**Calculated minimum direct gaps for crystals that contain sulfur**

For 9 crystals that contain sulfur, the minimum direct gaps were computed at the LDA level with FLEUR MaX-R8.1. The table gives the results. Structures used here come from earlier relaxations with PBE. Mean atomic masses are taken from the formulas and do not depend on the calculations.

<table>
<tr><th>crystal</th><th>minimum direct gap (eV)</th><th>mean atomic mass (u)</th></tr>
<tr><td>MgS (P3m1)</td><td>3.09</td><td>28.2</td></tr>
<tr><td>KYS2 (R-3m)</td><td>2.86</td><td>48.0</td></tr>
<tr><td>Na2S (antifluorite)</td><td>2.22</td><td>26.0</td></tr>
<tr><td>ZnS (zinc blende)</td><td>1.78</td><td>48.7</td></tr>
<tr><td>Mg2TeS (P-4m2)</td><td>1.57</td><td>52.1</td></tr>
<tr><td>Zn2SeS (P3m1)</td><td>1.14</td><td>60.4</td></tr>
<tr><td>ZnCd2S3 (P3m1)</td><td>0.91</td><td>64.4</td></tr>
<tr><td>HgPbS2 (P-4m2)</td><td>0.87</td><td>118.0</td></tr>
<tr><td>Pb2SeS (P4/mmm)</td><td>0.25</td><td>131.4</td></tr>
</table>

The minimum direct gap is largest for MgS at 3.09 eV and smallest for Pb2SeS at 0.25 eV. In most pairs of crystals, the one with the larger minimum direct gap has the lower mean atomic mass. Compare MgS and Na2S: the minimum direct gap is 3.09 eV for MgS and 2.22 eV for Na2S, while the mean atomic mass is 28.2 u and 26.0 u. Against the tendency, the mean atomic mass of MgS is higher.